## Density, minimum optical phonon frequency and maximum zone-centre phonon frequency without LO shift of crystals of space group R3m

Here we list density, minimum optical phonon frequency and maximum zone-centre phonon frequency without LO shift for 6 crystals of space group R3m. The calculations used rev-vdW-DF2 and were run in VASP.

```
crystal,density (g/cm³),min. optical phonon at Γ (cm⁻¹),"max. phonon at Γ, no LO shift (cm⁻¹)"
MgSnO3,4.55,36,692.90
AlGaO3,4.65,112,716.40
In2TeSe,5.49,35,202.37
AgPO3,4.54,-129,1166.58
Ga2TeSe,5.16,49,280.76
HgSnS2,6.06,21,293.32
```

HgSnS2 has the highest density in the table, 6.06 g/cm³. AgPO3 has the lowest density, 4.54 g/cm³. Crystals with a higher density mostly have a lower maximum zone-centre phonon frequency without LO shift. There are exceptions. AlGaO3 is an exception. Its density is higher than that of MgSnO3 (4.65 g/cm³ against 4.55 g/cm³). Yet its maximum zone-centre phonon frequency without LO shift is higher: 716.40 cm⁻¹ against 692.90 cm⁻¹. 3 crystals in the table contain oxygen. Their mean density is 4.58 g/cm³, against 5.57 g/cm³ for the rest. Compare MgSnO3 (density 4.55 g/cm³, maximum zone-centre phonon frequency without LO shift 692.90 cm⁻¹) with AgPO3 (density 4.54 g/cm³, maximum zone-centre phonon frequency without LO shift 1166.58 cm⁻¹). The density is close, the maximum zone-centre phonon frequency without LO shift is clearly different.

The table lists phonon frequencies. Imaginary frequencies are written as negative numbers. Where one appears, the structure is not stable in this form.